Crystals that contain chlorine: density and mean nearest-neighbour distance

This table gives the density and mean nearest-neighbour distance of 9 crystals that contain chlorine as calculated with PET-OMAD-S in UPET. Unlike the other columns, the mean atomic mass needs no calculation. It is fixed by the chemical formula.

| crystal | structure | density (g/cm³) | mean nearest-neighbour distance (Å) | mean atomic mass (u) |
|---|---|---|---|---|
| NiAgAsCl | R3m | 6.659 | 2.40 | 69.23 |
| Ba2Hf2P3Cl3 | P-6m2 | 5.828 | 2.72 | 83.09 |
| Ba2TlPCl2 | P-6m2 | 4.776 | 3.19 | 96.82 |
| Cs2CdPbBr3Cl3 | R-3m | 4.558 | 2.92 | 93.15 |
| Cs2Pb2BrCl5 | Cmmm | 4.277 | 2.99 | 93.74 |
| K2GaAgCl6 | Fm-3m | 3.125 | 2.63 | 46.85 |
| RbKTiCl6 | F-43m | 2.700 | 2.59 | 42.79 |
| CsK3Cl4 | Pm-3m | 2.402 | 3.24 | 49.00 |
| LiCl | zinc blende | 1.753 | 2.35 | 21.20 |

The mean atomic mass and the mean nearest-neighbour distance move mostly in the same direction: a higher mean atomic mass usually goes with a larger mean nearest-neighbour distance. Compare Cs2CdPbBr3Cl3 with CsK3Cl4: although Cs2CdPbBr3Cl3 has the higher mean atomic mass, 93.15 u as opposed to 49.00 u, its mean nearest-neighbour distance (2.92 Å) is smaller than that of CsK3Cl4 (3.24 Å).